For 9 point defects in crystals that contain aluminium, the table gives the outward shift of the neighbours and maximum shift of a host atom. These are calculated values, obtained with CHGNet 0.3.0 in the chgnet package.

| crystal | crystal structure | defect | mean outward shift of neighbours (Å) | max. shift of a host atom (Å) |
|---|---|---|---|---|
| AlGa3O6 | Cm | Al-on-Ga antisite (site 3 of 3), cell of 30 atoms | −0.069 | 0.1 |
| AlInP2 | R3m | P vacancy (next to 1 Al and 3 In), cell of 27 atoms | −0.053 | 0.1 |
| Al | P6_3/mmc | Al vacancy (site 2 of 2), cell of 35 atoms | −0.041 | 0.1 |
| FeAl2O4 | spinel | Fe vacancy, cell of 27 atoms | 0.059 | 0.1 |
| AlFeBi2O6 | R3 | Bi vacancy (site 2 of 2), cell of 39 atoms | 0.151 | 0.2 |
| AlGaIn2O6 | R3 | Ga vacancy, cell of 39 atoms | 0.151 | 0.2 |
| GaAlN2 | C222 | N vacancy, −0.5% biaxial strain in the (110) plane, cell of 31 atoms | 0.158 | 0.2 |
| AlIn2As3 | P3m1 | As vacancy (next to 3 Al and 1 In), cell of 23 atoms | 0.181 | 0.5 |
| Al8As5P3 | Pm | As vacancy (site 2 of 5), cell of 31 atoms | 0.247 | 0.3 |

By and large, the outward shift of the neighbours and the maximum shift of a host atom rise together here: where the outward shift of the neighbours is larger, the maximum shift of a host atom is usually larger too. A case that breaks the pattern is the As vacancy in Al8As5P3. Its outward shift of the neighbours of 0.247 Å is larger than the 0.181 Å of the As vacancy in AlIn2As3, and yet its maximum shift of a host atom, at 0.3 Å, is smaller than the 0.5 Å of the As vacancy in AlIn2As3. The outward shift of the neighbours spans a range from −0.069 Å for the Al-on-Ga antisite in AlGa3O6 up to 0.247 Å for the As vacancy in Al8As5P3, which mark the smallest and largest values in the set.